**Density of states near the Fermi level, net spin moment per atom and work function across a set of films with (111) faces**

For 8 films with (111) faces I calculated the density of states near the Fermi level, net spin moment per atom and work function with PBE, using GPAW. The results are in the table. The geometries came from an earlier relaxation with PBEsol.

\begin{tabular}{lrrrrr}
\hline
crystal & crystal structure & film & DOS within 0.2 eV of the Fermi level (states/eV per atom) & net moment per atom (μB) & work function (eV) \\
\hline
FeRu(111) & – & 8 Å, Ru at the surface & 1.18 & 0.581 & 5.1 \\
Ni(111) & fcc & 8.0 Å & 1.70 & 0.644 & 5.1 \\
Co(111) & fcc & 22.0 Å & 1.05 & 1.639 & 5.1 \\
Fe6AuPt(111) & – & 8 Å, Au at the surface & 1.09 & 2.054 & 4.9 \\
Fe3Pt(111) & – & 8 Å, Pt at the surface & 1.20 & 2.141 & 4.9 \\
CoPd(111) & – & 9 Å, Co at the surface & 1.37 & 1.140 & 4.8 \\
AlCo3(111) & Cu3Au type & 8.1 Å & 1.33 & 1.030 & 4.8 \\
Co3W2Si4(111) & – & 9 Å, W at the surface & 0.47 & 0.142 & 4.3 \\
\hline
\end{tabular}

Ni(111) had the highest density of states near the Fermi level in the table (1.70 states/eV per atom), and Co3W2Si4(111) had the lowest density of states near the Fermi level (0.47 states/eV per atom). I could not see any clear link between the density of states near the Fermi level and the work function in these results.